Calculated density of states near the Fermi level and net spin moment per atom for crystals of two elements

I ran vdW-DF2 calculations in SIESTA for 9 crystals of two elements. The table gives their density of states near the Fermi level and net spin moment per atom. The geometries come from an earlier relaxation with PBE. That is not the method behind the values here. The mean atomic mass was not calculated. It is read off from the formula of each crystal.

\begin{tabular}{lrrr}
\hline
crystal & DOS within 0.2 eV of the Fermi level (states/eV per atom) & mean atomic mass (u) & net moment per atom (μB) \\
\hline
Co4Pd (Immm) & 1.099 & 68.4 & 1.42 \\
FePb (P2\_13) & 1.018 & 131.5 & 1.23 \\
LaCo5 (P6/mmm) & 1.637 & 72.3 & 1.14 \\
CoRh (R-3m) & 1.482 & 80.9 & 1.13 \\
CoPd (R-3m) & 1.132 & 82.7 & 1.07 \\
CoIr (R-3m) & 1.399 & 125.6 & 0.85 \\
CoRu (R-3m) & 1.385 & 80.0 & 0.56 \\
NiPd (P-3m1) & 1.928 & 82.6 & 0.50 \\
VO2 (P4\_2/mnm) & 0.505 & 27.6 & 0.33 \\
\hline
\end{tabular}

- NiPd comes out with the highest density of states near the Fermi level, 1.928 states/eV per atom. At the other end is VO2, with 0.505 states/eV per atom.
- Sorting by mean atomic mass doesn't bring the density of states near the Fermi level into any clear order.
- With 82.7 u and 82.6 u, CoPd and NiPd are close in mean atomic mass. In density of states near the Fermi level they are not, at 1.132 states/eV per atom against 1.928 states/eV per atom.